### Calculated minimum optical phonon frequency and formation energy of crystals of space group P4/mmm

The following table gathers calculated values of the minimum optical phonon frequency and formation energy for 17 crystals of space group P4/mmm. All of them come from SevenNet-l3i5 calculations carried out in SevenNet 0.13.0.

| crystal | min. optical phonon at Γ (cm⁻¹) | formation energy (eV/atom) |
|---|---|---|
| Ba2YNbO6 | −303.79 | −2.9320 |
| Lu2YScO6 | −286.37 | −2.6606 |
| Hf3SnPb2O9 | −130.24 | −2.5101 |
| HfNb2Pb3O9 | −70.44 | −2.1256 |
| KCuF2 | −204.85 | −1.6911 |
| NbRuPb2O6 | −82.59 | −1.4901 |
| ScRuBi2O6 | −265.54 | −1.4068 |
| HfV3N4 | −201.82 | −1.1583 |
| KCuCl2 | −159.04 | −0.9127 |
| Al2CoRh | 131.88 | −0.8636 |
| Ba2SnPbSe6 | −66.45 | −0.8174 |
| Ti2SnPbS6 | −138.72 | −0.7518 |
| Al4CoCu2Rh | 18.30 | −0.5614 |
| Zn6TeSe2S3 | −115.30 | −0.3718 |
| Sc2V2CuIr | 67.42 | −0.1687 |
| Al6CuW | 41.70 | −0.0885 |
| Co7Ru | 120.12 | 0.0500 |

Crystals with a higher minimum optical phonon frequency mostly show a higher formation energy too, even if a few do not follow this pattern. Compare HfNb2Pb3O9 with KCuCl2. Although HfNb2Pb3O9 has the higher minimum optical phonon frequency (−70.44 cm⁻¹ versus −159.04 cm⁻¹), its formation energy of −2.1256 eV/atom is lower than that of KCuCl2, which is −0.9127 eV/atom. If we separate out the 3 crystals that contain cobalt, their mean minimum optical phonon frequency comes to 90.10 cm⁻¹, while the rest average −136.86 cm⁻¹. In phonon tables of this kind, a negative frequency should be read as an imaginary one, which tells us that the structure is not stable in this form. A word of caution is in order. Such calculations do not establish that all of these crystals can be made, and some exist only on paper.